### Density of states near the Fermi level and density across crystals that contain titanium

We look at 8 crystals that contain titanium. Their density of states near the Fermi level and density were calculated with PBE. The code was VASP.

```
crystal           DOS within 0.2 eV of the Fermi level (states/eV per atom)  density (g/cm³)
TiAl (NiAs type)                                                       1.19              3.7
TiAs (rock salt)                                                       0.79              5.8
TiCoSi3Ge (C2)                                                         0.67              5.4
Ti2Ge (R-3m)                                                           0.60              5.1
HfTiB2 (R-3m)                                                          0.54              8.0
TiNiMo2Si4 (Pm)                                                        0.49              6.2
TiNbN (Pmn2_1)                                                         0.41              6.6
HfTi3Si2Ge2 (Pm)                                                       0.30              6.7
```

HfTiB2 has the highest density, at 8.0 g/cm³. TiAl has the lowest, at 3.7 g/cm³. There is a tendency here. A higher density mostly means a lower density of states near the Fermi level. The tendency does not hold for TiAs and Ti2Ge. The density is 5.8 g/cm³ for TiAs and 5.1 g/cm³ for Ti2Ge. The density of states near the Fermi level is 0.79 states/eV per atom for TiAs and 0.60 states/eV per atom for Ti2Ge, so higher for TiAs. With PBE, volumes tend to come out slightly too large. Densities are then slightly too low.